# Maximum atomic spin moment, degree of spin polarisation near the Fermi level and density of states near the Fermi level computed for a set of crystals of two elements

This table holds the maximum atomic spin moment, degree of spin polarisation near the Fermi level and density of states near the Fermi level for 8 crystals of two elements. None of it is measured: the numbers were computed with WC, using GPAW. The crystal structures were relaxed beforehand with r2SCAN, not with the method used for these values. Unlike the other columns, the mean atomic mass is simply worked out from the formula.

```
crystal             mean atomic mass (u)  max. spin moment of an atom (μB)  degree of spin polarisation (%)  DOS within 0.2 eV of the Fermi level (states/eV per atom)
Fe2O3 (R-3c)                        31.9                             3.168                             20.4                                                      1.262
VAg8 (I4/mmm)                      101.5                             2.478                             48.9                                                      0.700
CrO2 (P4_2/mnm)                     28.0                             2.001                            100.0                                                      0.260
CrRh3 (Cu3Au type)                  90.2                             1.758                             37.0                                                      0.978
LuCo5 (P6/mmm)                      78.3                             1.539                             78.2                                                      1.578
VO2 (P4_2/mnm)                      27.6                             1.005                             92.3                                                      0.512
Ag2Mo (Immm)                       103.9                             0.524                             30.7                                                      1.034
LuNi5 (P6/mmm)                      78.1                             0.268                             10.3                                                      1.171
```

The largest maximum atomic spin moment belongs to Fe2O3, with 3.168 μB, and the smallest maximum atomic spin moment to LuNi5, with 0.268 μB. We see no clear connection between the maximum atomic spin moment and the degree of spin polarisation near the Fermi level in these crystals.